Minimum direct gaps across crystals that contain oxygen

For 7 crystals that contain oxygen, minimum direct gaps were calculated with PW91, using PySCF 2.15.1. The results are tabulated below. These calculations start from structures relaxed with PBEsol. Atomic masses were taken from the formulas. They are not calculation output. Calculations of this kind leave open whether each crystal can be made. Some of them exist only on paper.

| crystal | structure | mean atomic mass (u) | minimum direct gap (eV) |
|---|---|---|---|
| BaZr2PbO6 | Pmm2 | 62.30 | 3.622 |
| TiO2 | P4_2/mnm | 26.62 | 1.792 |
| PbTiO3 | P4mm | 60.61 | 2.243 |
| Sr2HfTiO6 | Amm2 | 49.76 | 3.095 |
| BaHf2PbO6 | Pmm2 | 79.75 | 3.834 |
| BaTi2PbO6 | Pmm2 | 53.63 | 2.097 |
| SiO2 | P4_12_12 | 20.03 | 6.963 |

Minimum direct gap is largest for SiO2, at 6.963 eV, and smallest for TiO2, at 1.792 eV. Mean atomic mass and minimum direct gap show no clear relation in this table. Averaged over the 4 crystals that contain titanium, minimum direct gap is 2.307 eV. Over the remaining crystals it is 4.806 eV.